For 8 films with (110) faces that contain platinum, the work function, mean nearest-neighbour distance and density of states near the Fermi level were calculated with PBEsol. The program used was VASP. The table below shows the results.

| crystal | crystal structure | film | work function (eV) | mean nearest-neighbour distance (Å) | DOS within 0.2 eV of the Fermi level (states/eV per atom) |
|---|---|---|---|---|---|
| CoPt(110) | – | 8 Å, Co at the surface | 5.22 | 2.5340 | 1.49 |
| MnCoNiPt(110) | Pmm2 | 6.4 Å | 5.02 | 2.4647 | 1.15 |
| FePt2Mo(110) | P4/mmm | 5.7 Å | 4.97 | 2.6484 | 0.97 |
| TiAuPt2(110) | – | 8 Å, Ti at the surface | 4.95 | 2.7002 | 0.85 |
| ScTaZnPt(110) | – | 9 Å, Ta at the surface | 4.36 | 2.6192 | 0.82 |
| Sc2ZnPt(110) | – | 9 Å, Sc at the surface | 3.71 | 2.7074 | 0.77 |
| NbPt2(110) | Immm | 9.1 Å | 4.88 | 2.6642 | 0.63 |
| Al4CuPt(110) | Cmme | 8.9 Å | 4.53 | 2.4962 | 0.40 |

CoPt(110) has the highest density of states near the Fermi level, 1.49 states/eV per atom. Al4CuPt(110) has the lowest, 0.40 states/eV per atom. The density of states near the Fermi level and the work function tend to rise together: a higher density of states near the Fermi level usually goes with a larger work function. ScTaZnPt(110) and NbPt2(110) do not follow this tendency. ScTaZnPt(110) has the higher density of states near the Fermi level (0.82 states/eV per atom against 0.63 states/eV per atom), but its work function is smaller (4.36 eV against 4.88 eV).